Listed below are 10 films that contain germanium together with their ionisation energy, electron affinity, surface energy and mean nearest-neighbour distance. These quantities were computed with r2SCAN, and the calculations were run in VASP.

```
crystal            crystal structure    film  ionisation energy (eV)  electron affinity (eV)  surface energy (J/m²)  mean nearest-neighbour distance (Å)
Mg2Ge(111)              antifluorite   7.3 Å                    3.42                     2.4                    0.7                                 2.71
Al4GeO8(001)                    C2/m  22.7 Å                    6.87                     4.0                    1.7                                 1.79
Ge4SnTe4Se(11-20)                R3m   8.4 Å                    4.95                     4.1                    0.3                                 2.73
SiGeN2O(010)                      Cc   5.6 Å                    6.58                     4.1                    2.0                                 1.67
Ge3Sn2C(11-20)                  P3m1   7.9 Å                    4.47                     4.3                    0.8                                 2.28
CdGeAs2(110)                   I-42d   8.4 Å                    5.22                     4.4                    0.6                                 2.46
TiGeO4(001)                   P2_1/c   4.9 Å                    7.37                     4.5                    1.2                                 1.81
Si3Ge2C(11-20)                  P3m1   7.3 Å                    4.84                     4.8                    0.8                                 2.13
CdCu2GeSe4(100)                I-42m  14.3 Å                    5.76                     5.0                    0.7                                 2.39
SiGeO4(010)                     Cmmm   6.1 Å                    8.34                     5.1                    1.0                                 1.77
```

Of all the entries, SiGeN2O(010) shows the highest surface energy (2.0 J/m²), while Ge4SnTe4Se(11-20) shows the lowest surface energy (0.3 J/m²). The table shows a tendency for the surface energy to decrease as the mean nearest-neighbour distance increases, such that crystals with a larger mean nearest-neighbour distance mostly have a lower surface energy. Mg2Ge(111) and CdGeAs2(110) do not follow the tendency. The mean nearest-neighbour distance is 2.71 Å for Mg2Ge(111) and 2.46 Å for CdGeAs2(110), so larger for Mg2Ge(111), while the surface energy of Mg2Ge(111) (0.7 J/m²) is higher than that of CdGeAs2(110) (0.6 J/m²). Taken as a group, the 4 crystals that contain oxygen reach a mean surface energy of 1.5 J/m². The mean for the rest of the table is 0.7 J/m².